# Calculated maximum atomic spin moment and maximum gap near the Fermi level of point defects in crystals that contain oxygen

For 9 point defects in crystals that contain oxygen, the maximum atomic spin moment and maximum gap near the Fermi level were calculated with PBE+U in SIESTA, and the results are collected in the table. The crystal structures had been relaxed with PBEsol before these calculations.

| crystal | crystal structure | defect | max. spin moment of an atom (μB) | max. gap near the Fermi level (eV) |
|---|---|---|---|---|
| MnCr2O4 | spinel | Cr vacancy, cell of 27 atoms | 4.493 | 1.3 |
| Fe3PO7 | R3m | Cu interstitial, cell of 34 atoms | 4.261 | 1.1 |
| CrHO2 | Cm | Cr vacancy, cell of 31 atoms | 2.855 | 1.6 |
| CuCrO2 | C2/m | Sc-doped, cell of 32 atoms | 2.793 | 2.0 |
| TiSi2O6 | C222 | Ta-doped, cell of 36 atoms | 0.803 | 3.4 |
| MgTi2P2O10 | P2_1/c | P vacancy, cell of 29 atoms | 0.453 | 1.8 |
| Ba3SiO5 | I4/mcm | Sb-doped, cell of 36 atoms | 0.270 | 1.7 |
| Li4CrMoO8 | Amm2 | Li vacancy (site 2 of 3), cell of 27 atoms | 0.234 | 2.8 |
| Li2WO4 | spinel | Ta-doped, cell of 28 atoms | 0.165 | 4.4 |

Crystals with a larger maximum atomic spin moment tend to have a smaller maximum gap near the Fermi level. One counterexample is Sc-doped CuCrO2, whose maximum atomic spin moment of 2.793 μB is larger than that of Sb-doped Ba3SiO5 (0.270 μB), although its maximum gap near the Fermi level, 2.0 eV, is larger than the 1.7 eV of Sb-doped Ba3SiO5. The maximum atomic spin moment ranges from 0.165 μB for Ta-doped Li2WO4 to 4.493 μB for the Cr vacancy in MnCr2O4.